Mean nearest-neighbour distance, density and formation energy for a set of crystals of space group Cmmm

Calculations with PBEsol in the unnamed plane-wave code provided the mean nearest-neighbour distance, density and formation energy of 13 crystals of space group Cmmm, which are summarized in the table below. Only the mean atomic mass is not a calculated quantity here. It is fixed by the formula. These calculations say nothing about whether all of the crystals can be made, and some of them have so far been described only on paper.

```
crystal       mean atomic mass (u)  mean nearest-neighbour distance (Å)  density (g/cm³)  formation energy (eV/atom)
CoIr2Sn3                       133                                 2.65           11.906                      -0.176
InSbTe4                        124                                 2.92            5.944                       0.154
SrEu                           120                                 3.88            4.425                       0.031
W2Si3Ge                         87                                 2.61           10.567                      -0.325
Hf3MoN4                         86                                 2.21           12.930                      -1.511
Mn3Co2IrGe6                     76                                 2.45            8.663                      -0.193
Al2In2SbAs2P                    73                                 2.69            5.756                      -0.046
ZrHfTi2N2                       66                                 2.13            7.948                      -1.397
La3Si7                          61                                 2.82            4.821                      -0.377
BiVO4                           54                                 1.94            7.083                      -1.686
Al4SbAs2P                       51                                 2.58            4.557                      -0.191
Ni3PtSi8                        50                                 2.35            5.971                      -0.443
TaVO5                           45                                 1.83            4.327                      -2.383
```

- At the upper end of the mean nearest-neighbour distance column stands SrEu with 3.88 Å. At the lower end stands TaVO5 with 1.83 Å.
- There is a general tendency for the formation energy to be higher in crystals whose mean nearest-neighbour distance is larger.
- Against this trend, La3Si7 has a larger mean nearest-neighbour distance than Al4SbAs2P (2.82 Å versus 2.58 Å), and still the formation energy of La3Si7 is lower: -0.377 eV/atom against -0.191 eV/atom.